### Crystals of space group P-4m2, calculated density and density of states near the Fermi level

This page collects calculated density and density of states near the Fermi level for 15 crystals of space group P-4m2. The calculations were carried out in VASP at the PBE level.

| crystal | density (g/cm³) | DOS within 0.2 eV of the Fermi level (states/eV per atom) |
|---|---|---|
| Ba3Ca2Bi3 | 5.5 | 0.654 |
| Ca3Hf3Al2C2 | 5.9 | 0.340 |
| AlSbP2 | 3.5 | 0.341 |
| Co4Ni3Cu | 9.0 | 1.115 |
| MnCoNi3Pt3 | 13.8 | 1.053 |
| Na4Tl3Cu | 6.3 | 0.393 |
| Ba3Hf3Al2O2 | 7.2 | 0.531 |
| GaSbP2 | 4.1 | 0.452 |
| CuHgH2O2 | 7.1 | 0.179 |
| TiNbAl3Cu3 | 5.8 | 0.978 |
| Ge3Pb | 6.2 | 0.143 |
| Sr3Mg2Zr3 | 3.9 | 1.300 |
| Zr2Al3In3 | 6.3 | 0.525 |
| Cu2PF | 5.0 | 0.282 |
| Sc3Ta3Cd2 | 9.3 | 0.772 |

When the density of states near the Fermi level and the density are compared across the table, no consistent relation is found. Of all crystals in the table, AlSbP2 has the lowest density (3.5 g/cm³) and MnCoNi3Pt3 the highest (13.8 g/cm³). The 3 crystals that contain phosphorus have a mean density of 4.2 g/cm³, the others one of 7.2 g/cm³. It should be kept in mind that some of these crystals exist only on paper. Calculations of this kind do not establish whether they can be made.